The table gives calculated values of the effective electron mass and minimum direct gap for 7 crystals of space group P-4m2. The calculations were done in VASP 6.6.1 with rSCAN. The crystal structures used here had been relaxed beforehand with a different method, PBE. The mean atomic mass in the table is not a result of the calculations. It follows directly from the formula of each crystal.

| crystal | electron mass (mₑ) | minimum direct gap (eV) | mean atomic mass (u) |
|---|---|---|---|
| ZrHf3O8 | 0.766 | 4.7 | 63 |
| LuTaN2F2 | 0.819 | 2.7 | 70 |
| ZrTi3O8 | 0.741 | 2.6 | 30 |
| Cs2Pb2Br3Cl3 | 0.267 | 2.3 | 103 |
| YTaN2F2 | 0.758 | 2.3 | 56 |
| ZnPbTe2 | 0.242 | 1.5 | 132 |
| ZrTiS4 | 0.194 | 0.6 | 45 |

- The largest minimum direct gap is found for ZrHf3O8 and the smallest for ZrTiS4, with values of 4.7 eV and 0.6 eV.
- When the crystals are compared, those with a larger effective electron mass usually also show a larger minimum direct gap, though there may be exceptions.
- An exception is LuTaN2F2: its effective electron mass is larger than that of ZrHf3O8 (0.819 mₑ against 0.766 mₑ), yet its minimum direct gap is smaller (2.7 eV against 4.7 eV).
- ZrHf3O8 and YTaN2F2 have nearly the same effective electron mass (0.766 mₑ and 0.758 mₑ), but their minimum direct gap is clearly different, 4.7 eV for ZrHf3O8 and 2.3 eV for YTaN2F2.